For 14 crystals of three elements, the net spin moments per atom were calculated with r2SCAN, using VASP. The results are given in the table below. All calculations use crystal structures that had previously been relaxed with LDA. The mean atomic masses are obtained from the formulas, not from the calculations.

```
crystal	structure	net moment per atom (μB)	mean atomic mass (u)
TiVO4	P2_1/c	0.17	27.1
TiVO4	I-4m2	0.17	27.1
SrMg4Ti	P-6m2	0.29	38.8
CdCuF4	P4/mmm	0.00	42.0
MnMoN2	P6_3/mmc	0.66	44.7
Co7Si2Ge2	P3m1	0.48	55.8
TaVS5	Pmm2	0.03	56.0
MnCoAs	P4/nmm	1.07	62.9
NaErS2	R-3m	0.75	63.6
Mn4Zn3Pd	Im-3m	0.00	65.3
MnFe3Ge8	C222	0.47	67.0
Ce2SnS5	Pbam	0.22	69.9
CoPd6Si	P4/mmm	0.00	90.7
Mn4Hg3Pd	Im-3m	0.00	116.0
```

Knowing the net spin moment per atom of a crystal in this table gives no clear indication of its mean atomic mass. Separating the 3 crystals that contain palladium from the rest gives a mean net spin moment per atom of 0.00 μB for the former and 0.39 μB for the latter.